### Crystals with the wurtzite structure: calculated minimum direct gaps

The minimum direct gaps shown here for 11 crystals with the wurtzite structure were not measured but calculated, with r2SCAN+D3(BJ) as implemented in GPAW. Before these calculations, the structures were relaxed with PBEsol. The mean atomic mass given in the table was not a result of the calculations but followed directly from the chemical formula.

```
crystal  mean atomic mass (u)  minimum direct gap (eV)
InAs                     94.9                    0.178
CdSe                     95.7                    1.129
InP                      72.9                    1.167
CdTe                    120.0                    1.300
AlSb                     74.4                    1.410
CdS                      72.2                    1.649
GaP                      50.3                    1.812
GaN                      41.9                    2.524
ZnS                      48.7                    2.863
AlP                      29.0                    2.914
BeO                      12.5                    8.499
```

Of the crystals in the table, BeO had the largest minimum direct gap, at 8.499 eV, and InAs the smallest, at 0.178 eV. A tendency was apparent for the mean atomic mass to be lower in crystals whose minimum direct gap was larger. A comparison of CdTe and InAs gave a contrary result: CdTe had a larger minimum direct gap (1.300 eV, against 0.178 eV for InAs), but its mean atomic mass was higher (120.0 u, against 94.9 u). The minimum direct gap decreased steadily down the group in the series AlP 2.914 eV, GaP 1.812 eV, InP 1.167 eV.